## Comparing density, effective hole mass and band gap across crystals that contain oxygen

Here, 8 crystals that contain oxygen are listed with their density, effective hole mass and band gap. Each value was computed with r2SCAN in VASP 6.6.1.

| crystal | structure | density (g/cm³) | hole mass (mₑ) | band gap (eV) |
|---|---|---|---|---|
| Ba2CaTi3O9 | P-3m1 | 5.40 | 1.2 | 2.2 |
| YNbO4 | I-4m2 | 4.62 | 2.8 | 2.3 |
| ZrHfTi6O16 | Pmmm | 5.12 | 2.2 | 2.4 |
| ZrTiPb2O6 | I4/m | 8.19 | 0.7 | 2.5 |
| TaInPb2O6 | I4/m | 9.77 | 1.0 | 2.8 |
| CaZr2PbO6 | Cmmm | 6.35 | 0.5 | 3.4 |
| CaMoO4 | I4_1/a | 4.25 | 2.2 | 3.8 |
| SrHfO3 | P6_3/mmc | 7.25 | 1.6 | 4.3 |

Among these crystals, the band gap is largest for SrHfO3, with 4.3 eV. It is smallest for Ba2CaTi3O9, with 2.2 eV. I could not find a clear trend between the band gap and the effective hole mass in this table. A mean band gap of 2.4 eV is found for the 3 crystals that contain titanium. The remaining crystals give a mean of 3.3 eV.

Some of these crystals exist only on paper. Calculations like ours cannot show whether all of them can be made.